In the table that follows, 10 crystals of four elements are listed together with their mean nearest-neighbour distance, maximum zone-centre phonon frequency without LO shift, minimum direct gap and density. These values were not measured but calculated, with PBE in SIESTA.

```
crystal     structure  mean nearest-neighbour distance (Å)  max. phonon at Γ, no LO shift (cm⁻¹)  minimum direct gap (eV)  density (g/cm³)
CdPbSeS        P6_3mc                                 2.71                                210.29                      1.3             5.93
CaZr2SnO6      P4/mmm                                 2.24                                765.01                      2.6             5.06
Na2TaNbO6         R-3                                 2.09                                903.34                      2.1             5.65
InCuW2O8           P2                                 1.91                                838.49                      0.6             7.70
Sr2ZrHfO6        I4/m                                 2.20                                794.19                      3.8             6.36
TiCdCu2S4       I-42m                                 2.34                                400.82                      0.8             4.19
BaTi2SnO6      P4/mmm                                 2.15                                670.62                      1.6             5.85
LiScAg2Cl6      Fm-3m                                 2.66                                325.34                      1.8             3.36
LuCuBrN          P3m1                                 2.16                                587.90                      2.0             7.34
Cs2RbBiF6       Fm-3m                                 2.58                                453.38                      4.9             4.57
```

In most cases, a crystal with a higher maximum zone-centre phonon frequency without LO shift than another had a smaller mean nearest-neighbour distance. One exception was CaZr2SnO6: its maximum zone-centre phonon frequency without LO shift was higher than that of LuCuBrN (765.01 cm⁻¹ against 587.90 cm⁻¹), yet its mean nearest-neighbour distance, 2.24 Å, was larger than the 2.16 Å of LuCuBrN. The values of the maximum zone-centre phonon frequency without LO shift spanned the range between CdPbSeS, with 210.29 cm⁻¹, and Na2TaNbO6, with 903.34 cm⁻¹.